### Table of formation energy, Poisson's ratio, elastic constant C44 and elastic constant C12 for crystals that contain bromine

The table lists 9 crystals that contain bromine together with their formation energy, Poisson's ratio, elastic constant C44 and elastic constant C12. All values were calculated with r2SCAN in GPAW.

```
crystal,structure,formation energy (eV/atom),Poisson's ratio,C44 (GPa),C12 (GPa)
Cu2HgBr4,I-42m,-0.552,0.3570,6.8,20.65
Ca3AsBr3,Pm-3m,-2.128,0.2272,19.2,12.51
CsGeBr3,cubic perovskite,-1.350,0.2574,11.9,11.74
Li2IBr,P4/mmm,-1.639,0.2319,16.8,10.30
NaBr,rock salt,-1.906,0.2481,10.8,9.68
HfTiBr6,Fm-3m,-1.470,0.2554,12.7,8.83
Cs2BrCl,Heusler,-2.185,0.2669,7.7,8.60
CsBr,CsCl type,-2.128,0.2469,8.3,7.94
Cs2IBr,Heusler,-2.008,0.2882,5.1,6.99
```

The Poisson's ratio and the elastic constant C44 are roughly opposed here. A higher Poisson's ratio generally comes with a lower elastic constant C44. An exception to the trend: CsGeBr3 has a higher Poisson's ratio than CsBr (0.2574 against 0.2469), but a higher elastic constant C44 (11.9 GPa against 8.3 GPa). Of all the crystals, Cu2HgBr4 has the highest Poisson's ratio, with 0.3570. At the other end stands Ca3AsBr3, with 0.2272.